The table below lists band gap, formation energy, lattice parameter a and density for 6 crystals with the half-Heusler structure that contain antimony. All values were calculated with LDA in ABINIT.

```
crystal  band gap (eV)  formation energy (eV/atom)  a (Å)  density (g/cm³)
MgAgSb            0.00                      −0.274   6.41              6.4
CdAgSb            0.00                       0.008   6.48              8.3
ZrCoSb            1.09                      −0.869   5.98              8.5
InNiSb            0.00                      −0.194   6.13              8.5
CaAuSb            0.00                      −0.882   6.63              8.2
ZnAgSb            0.00                       0.091   6.28              7.9
```

The lattice parameter a of CaAuSb is the largest in the set (6.63 Å). The lattice parameter a of ZrCoSb is the smallest (5.98 Å). Sorting by band gap roughly reverses the order by lattice parameter a. A larger band gap mostly means a smaller lattice parameter a.